Calculated lattice parameter c, mean nearest-neighbour distance and density of crystals of space group P312 that contain tungsten

This table summarizes lattice parameter c, mean nearest-neighbour distance and density of 6 crystals of space group P312 that contain tungsten, as computed at the PBE level with VASP 6.6.1.

| crystal | c (Å) | mean nearest-neighbour distance (Å) | density (g/cm³) |
|---|---|---|---|
| CrAl10W | 8.8215 | 2.7175 | 4.63 |
| Al10WMo | 8.8849 | 2.7542 | 4.92 |
| TiAl10W | 9.0026 | 2.7747 | 4.37 |
| TaAl7Rh3W | 8.6346 | 2.6679 | 7.82 |
| Al7Rh3WMo | 8.4419 | 2.6434 | 7.21 |
| TiAl7Rh3W | 8.6366 | 2.6673 | 6.66 |

We find the smallest mean nearest-neighbour distance for Al7Rh3WMo, 2.6434 Å, and the largest for TiAl10W, 2.7747 Å. The data show a tendency for lattice parameter c to be larger where mean nearest-neighbour distance is larger. This does not hold for TaAl7Rh3W and TiAl7Rh3W: TaAl7Rh3W has the larger mean nearest-neighbour distance (2.6679 Å against 2.6673 Å), but its lattice parameter c is smaller (8.6346 Å against 8.6366 Å).